Crystals that contain zirconium and their calculated effective hole mass, minimum direct gap and effective electron mass

Using CP2K 2026.2 with PBE, we computed the effective hole mass, minimum direct gap and effective electron mass of 7 crystals that contain zirconium, and the table reports the results. The geometries were taken from a preceding relaxation with PBEsol. The mean atomic mass is given for reference and follows from the formula, not from the calculations.

| crystal | structure | hole mass (mₑ) | minimum direct gap (eV) | electron mass (mₑ) | mean atomic mass (u) |
|---|---|---|---|---|---|
| Zr2TiSiO8 | C2/m | 2.0 | 1.5 | 1.01 | 32 |
| ZrAl2PbO6 | I-42m | 0.8 | 2.9 | 0.89 | 45 |
| Sr2ZrHfO6 | Fm-3m | 1.2 | 3.6 | 0.49 | 54 |
| Ba3ZrHf2O9 | P-3m1 | 1.1 | 3.7 | 0.46 | 67 |
| Ba3Zr2SnO9 | P4/mmm | 1.2 | 2.9 | 0.43 | 57 |
| Mg3Zr2O7 | I4/mmm | 1.9 | 1.2 | 0.33 | 31 |
| Zr2GeSnO8 | P-4m2 | 1.5 | 1.0 | 0.28 | 42 |

Among these crystals, Ba3ZrHf2O9 has the largest minimum direct gap, 3.7 eV, and Zr2GeSnO8 the smallest, 1.0 eV. The mean atomic mass and the minimum direct gap broadly rise together: a higher mean atomic mass usually goes with a larger minimum direct gap. An example that departs from the trend is Ba3Zr2SnO9. Its mean atomic mass of 57 u lies above the 54 u of Sr2ZrHfO6, yet its minimum direct gap is smaller: 2.9 eV against 3.6 eV.